Formation energy and band gap on the k-point mesh of crystals that contain fluorine

For 9 crystals that contain fluorine, the formation energy and band gap on the k-point mesh were computed at the PBE+U level with VASP. The results are collected in the table. Zero stands for any gap under 0.1 eV. No calculation is required for the mean atomic mass, which is determined by the formula.

<table>
<tr><th>crystal</th><th>mean atomic mass (u)</th><th>formation energy (eV/atom)</th><th>gap on the k-point mesh (eV)</th></tr>
<tr><td>CsKV2F8 (P4/nmm)</td><td>35</td><td>-3.23</td><td>2.44</td></tr>
<tr><td>CsRb3Cr2F12 (P-4m2)</td><td>40</td><td>-2.98</td><td>1.93</td></tr>
<tr><td>ZrInNiF7 (Cmcm)</td><td>40</td><td>-3.13</td><td>3.45</td></tr>
<tr><td>MnNiCu2F7 (Imma)</td><td>34</td><td>-2.06</td><td>0.00</td></tr>
<tr><td>ScCoF5 (Cmcm)</td><td>28</td><td>-3.37</td><td>3.33</td></tr>
<tr><td>CrAu2F6 (P4_2/mnm)</td><td>62</td><td>-1.76</td><td>0.00</td></tr>
<tr><td>Na4Mn3ZnF12 (Im-3m)</td><td>28</td><td>-2.84</td><td>1.91</td></tr>
<tr><td>KCoPdF5 (Imma)</td><td>37</td><td>-2.26</td><td>0.36</td></tr>
<tr><td>V7FeO12F4 (Amm2)</td><td>28</td><td>-2.56</td><td>0.00</td></tr>
</table>

Where the band gap on the k-point mesh is larger, the formation energy is, as a rule, lower. An exception is formed by ZrInNiF7 and CsKV2F8: the band gap on the k-point mesh of ZrInNiF7 (3.45 eV) is larger than that of CsKV2F8 (2.44 eV), yet its formation energy (-3.13 eV/atom) is higher than that of CsKV2F8 (-3.23 eV/atom).

Calculations of this kind do not show whether all of these crystals can be made. Some of them exist only on paper.